In the table that follows, 6 crystals of space group P4/mmm that contain gold are listed together with their linear thermal expansion coefficient at 300 K, density and formation energy. These values were not measured but calculated, with PBEsol in VASP.

```
crystal	linear thermal expansion at 300 K (×10⁻⁶/K)	density (g/cm³)	formation energy (eV/atom)
AgAu	14.91	15.1	-0.0649
SrAuO2	19.79	8.8	-1.5063
AuPt	10.58	20.4	0.0275
CuAu	14.14	15.2	-0.0662
ZnNiAu2	14.38	15.0	-0.1535
Mg2AgAu	19.67	8.4	-0.4363
```

The linear thermal expansion coefficient at 300 K ranged from 10.58 ×10⁻⁶/K for AuPt to 19.79 ×10⁻⁶/K for SrAuO2. Crystals with a larger linear thermal expansion coefficient at 300 K tended to have a lower density. One exception was AgAu: its linear thermal expansion coefficient at 300 K was larger than that of ZnNiAu2 (14.91 ×10⁻⁶/K against 14.38 ×10⁻⁶/K), yet its density, 15.1 g/cm³, was higher than the 15.0 g/cm³ of ZnNiAu2.